# Calculated maximum atomic spin moment, formation energy and volume per atom of crystals that contain potassium

Below are 13 crystals that contain potassium with their maximum atomic spin moment, formation energy and volume per atom, as calculated in VASP with PBE+U. The mean atomic mass is not a calculated result. It follows directly from the formula.

```
crystal     structure  max. spin moment of an atom (μB)  formation energy (eV/atom)  volume per atom (Å³)  mean atomic mass (u)
K2Zn4Fe2O7   P4_2/mnm                              3.68                       −1.66                 13.74                 37.56
K3Mn2SbO6        C2/m                              4.61                       −1.95                 14.35                 37.08
K2MnFeF8       P2_1/c                              4.41                       −2.91                 14.98                 28.41
KVNiO4            R-3                              1.78                       −2.10                 15.52                 30.39
KNiAgO2          Cccm                              1.76                       −0.88                 15.99                 47.53
K2TiFe3F12       C2/m                              3.78                       −3.03                 16.74                 28.98
K4MnAuO5         Cmcm                              3.77                       −1.54                 17.22                 44.39
K3MnGe2O7        C2/c                              3.81                       −2.08                 17.87                 33.04
KV3NiO9            R3                              1.79                       −2.22                 18.32                 28.19
K2ZrMn3F12       R-3m                              4.67                       −3.29                 18.76                 31.23
K9TiFe2F18      P-3m1                              4.14                       −3.06                 19.27                 28.45
K8VO6          Cmc2_1                              0.97                       −1.69                 21.47                 30.65
CsKCrO3          Cmce                              1.91                       −1.95                 21.75                 45.33
```

KNiAgO2 comes out with the highest formation energy, at −0.88 eV/atom, while K2ZrMn3F12 has the lowest formation energy, at −3.29 eV/atom. On the whole, the mean atomic mass and the formation energy go up together: a higher mean atomic mass tends to come with a higher formation energy.

K2ZrMn3F12 and KV3NiO9 do not follow this. The mean atomic mass of K2ZrMn3F12 is higher (31.23 u versus 28.19 u), but its formation energy of −3.29 eV/atom is lower than the −2.22 eV/atom of KV3NiO9. K3MnGe2O7 and K8VO6 also go against the trend: the mean atomic mass of K3MnGe2O7 is higher (33.04 u against 30.65 u), yet its formation energy is lower (−2.08 eV/atom against −1.69 eV/atom). The 9 crystals that contain oxygen have a mean formation energy of −1.79 eV/atom, the others one of −3.07 eV/atom.